### Films with (100) faces and their band gap and electron affinity

For 9 films with (100) faces we compute the band gap and electron affinity with LDA, using the unnamed plane-wave code, and collect the results in the table below.

```
crystal           crystal structure    film  band gap (eV)  electron affinity (eV)
GaIn3Te4(100)                 I-42m   8.2 Å            0.4                     4.7
Te5Se(100)                       C2  11.8 Å            0.6                     4.7
YBiTeO2(100)                   I4mm   7.8 Å            1.2                     2.9
Cs2TiIBrCl4(100)               I4mm  14.8 Å            1.2                     5.0
ZrTi3O8(100)                   Cmmm   9.7 Å            1.6                     6.1
BaBiClO2(100)                  Cmcm   8.7 Å            1.7                     3.3
CeO2(100)                  I4_1/amd   4.2 Å            1.7                     4.0
TiO2(100)                      C2/m  17.3 Å            2.8                     5.0
Sr2ZrTiO6(100)                 I4/m   8.3 Å            3.0                     3.4
```

ZrTi3O8(100) shows the largest electron affinity in the table (6.1 eV), while YBiTeO2(100) shows the smallest (2.9 eV). Across the table, the band gap and the electron affinity vary without a recognizable pattern. The mean electron affinity is 4.9 eV among the 4 crystals that contain titanium and 3.9 eV among the others.